**Calculated density and mean nearest-neighbour distance for crystals of space group Fm-3m**

For 16 crystals of space group Fm-3m, the density and mean nearest-neighbour distance below were calculated with r2SCAN+SOC in the unnamed plane-wave code. Mean atomic masses are taken from the formula and were not calculated.

<table>
<tr><th>crystal</th><th>density (g/cm³)</th><th>mean nearest-neighbour distance (Å)</th><th>mean atomic mass (u)</th></tr>
<tr><td>AsF3</td><td>5.63</td><td>2.3294</td><td>33</td></tr>
<tr><td>SrGeF6</td><td>3.06</td><td>1.8748</td><td>34</td></tr>
<tr><td>Sr2TiSnO6</td><td>5.75</td><td>2.1309</td><td>44</td></tr>
<tr><td>SbF3</td><td>6.67</td><td>2.4362</td><td>45</td></tr>
<tr><td>LaF3</td><td>6.61</td><td>2.5191</td><td>49</td></tr>
<tr><td>AlCu3</td><td>7.48</td><td>2.5038</td><td>54</td></tr>
<tr><td>Cu7Ge</td><td>9.05</td><td>2.5604</td><td>65</td></tr>
<tr><td>Cs2PtCl6</td><td>4.05</td><td>2.6354</td><td>75</td></tr>
<tr><td>Cs2YCuBr6</td><td>4.51</td><td>2.9398</td><td>90</td></tr>
<tr><td>Cs2YAgBr6</td><td>4.38</td><td>3.0303</td><td>94</td></tr>
<tr><td>Cs2SnBr6</td><td>4.33</td><td>2.9100</td><td>96</td></tr>
<tr><td>Nb3W</td><td>11.07</td><td>2.8244</td><td>116</td></tr>
<tr><td>Cs2SnI6</td><td>4.58</td><td>3.1822</td><td>127</td></tr>
<tr><td>LiPt7</td><td>19.25</td><td>2.7559</td><td>172</td></tr>
<tr><td>AgPt7</td><td>19.82</td><td>2.7946</td><td>184</td></tr>
<tr><td>Pt7Sb</td><td>19.41</td><td>2.8231</td><td>186</td></tr>
</table>

Cs2SnI6 has the largest mean nearest-neighbour distance in the table (3.1822 Å), and SrGeF6 has the smallest (1.8748 Å). The mean nearest-neighbour distance tends to be larger where the mean atomic mass is higher. Compare LiPt7 and Cs2YCuBr6: the mean atomic mass is 172 u against 90 u, the mean nearest-neighbour distance 2.7559 Å against 2.9398 Å, so LiPt7 combines a higher mean atomic mass with a mean nearest-neighbour distance that is smaller.